We ran HSE06@PBE calculations in GPAW 26.7.0 for 9 crystals that contain oxygen. The table shows the resulting band gaps. All crystal structures had been relaxed with r2SCAN before these calculations. The column with mean atomic mass needs no calculation. The formula fixes it. These calculations do not show whether all of these crystals can be made. Some exist only on paper.

```
crystal      structure  band gap (eV)  mean atomic mass (u)
GeO2          P4_12_12          5.420                 34.88
MgZnSnO4          Imma          3.377                 38.91
LiWAsO6           Imma          4.157                 40.19
Y2O3              Pnma          4.511                 45.16
Y3GeN3O2          Fmm2          3.572                 45.93
LiTaO3           Fd-3m          4.256                 47.18
CaHf2O5           Cmcm          6.451                 59.63
La3YO6              Pm          5.584                 60.16
ZrHfSnPb3O9         Pm          3.840                 76.93
```

Of all crystals here, CaHf2O5 has the largest band gap (6.451 eV) and MgZnSnO4 the smallest band gap (3.377 eV). Sorted by mean atomic mass, the crystals show no clear pattern in band gap.